The table below lists the mean nearest-neighbour distance and density of 15 crystals that contain rhenium, calculated with PBEsol in VASP. I added the mean atomic mass for comparison. It comes from the formula, not from the calculations.

| crystal | structure | mean nearest-neighbour distance (Å) | mean atomic mass (u) | density (g/cm³) |
|---|---|---|---|---|
| ReW2S6O3 | Cmmm | 2.1060 | 66 | 4.9 |
| Al6Re | Cmcm | 2.5716 | 50 | 5.1 |
| CrReO6 | P4/mmm | 1.8397 | 42 | 5.5 |
| SrCaScReO6 | R-3m | 2.1095 | 45 | 6.0 |
| MnAl2ReSi2 | P-4m2 | 2.4737 | 59 | 6.5 |
| ReWO6 | P4/mbm | 1.8884 | 58 | 7.2 |
| MnAl2ReSn2 | P-4m2 | 2.6442 | 89 | 8.2 |
| TaReTe2S2 | Imm2 | 2.4994 | 114 | 8.6 |
| ReP2 | P6_3/mmc | 2.4081 | 83 | 8.9 |
| LaReBiSb | I4/mmm | 2.9787 | 164 | 10.9 |
| FeNi2Re | Pmmm | 2.4643 | 90 | 12.9 |
| Re2WMo5 | P-4m2 | 2.5573 | 130 | 14.0 |
| Re3O4 | R-3m | 2.0513 | 89 | 14.3 |
| Re7Mo3 | P3m1 | 2.7165 | 159 | 17.8 |
| GaIrRe6 | P4/mmm | 2.7174 | 172 | 19.8 |

The lowest density belongs to ReW2S6O3, at 4.9 g/cm³. The highest belongs to GaIrRe6, at 19.8 g/cm³. Looking down the columns, the crystals with the higher mean atomic mass usually also have the higher density. This does not hold for ReW2S6O3 and SrCaScReO6. Although ReW2S6O3 has a higher mean atomic mass, 66 u against 45 u, its density of 4.9 g/cm³ is lower than the 6.0 g/cm³ of SrCaScReO6. The volume per atom explains why ReW2S6O3 comes out less dense than SrCaScReO6 despite its heavier atoms. Each atom in ReW2S6O3 has 22.3 Å³, while in SrCaScReO6 it has 12.6 Å³. Taking the 3 crystals that contain aluminium on their own, their density averages 6.6 g/cm³, against 10.9 g/cm³ for the rest.